# Calculated distance to the site's neighbours and change in volume per atom for point defects in crystals that contain titanium

Here are distance to the site's neighbours and change in volume per atom for 12 point defects in crystals that contain titanium. All values come from EAM calculations run in LAMMPS.

```
crystal  crystal structure                                           defect  mean distance to neighbours (Å)  change in volume (%)
TiAu4                 I4/m                       Cu-doped, cell of 30 atoms                           2.8658                 −1.02
TiW7                  Cmmm                                         7.14% Ta                           2.7526                  0.72
TiMo3                Pm-3n                        W-doped, cell of 32 atoms                           2.9504                  0.07
TiMo2                 Fmmm                                         8.33% Zr                           2.8200                  0.49
TiCu4W               F-43m                                           25% Ta                           2.8633                  0.18
Ti3Ni4                 R-3                                         6.25% Pt                           2.6914                  0.56
Ti2Mo5                Fmmm                                           10% Ta                           2.7690                  1.00
TiPt8               I4/mmm                                         12.5% Au                           2.8029                  1.41
Ti2Pd3                Cmcm                                         16.7% Ag                           2.8786                  1.42
TiTaAl6             P4/mmm                       Pb-doped, cell of 32 atoms                           3.1150                  7.14
TiPt3             P6_3/mmc                                         8.33% Au                           2.8231                  0.96
TiNi                P2_1/m  25% Ag, −1.5% biaxial strain in the (010) plane                           2.7227                  5.11
```

Sorting by change in volume per atom leaves the distance to the site's neighbours column without any clear trend. The change in volume per atom runs from −1.02 % for Cu-doped TiAu4 up to 7.14 % for Pb-doped TiTaAl6.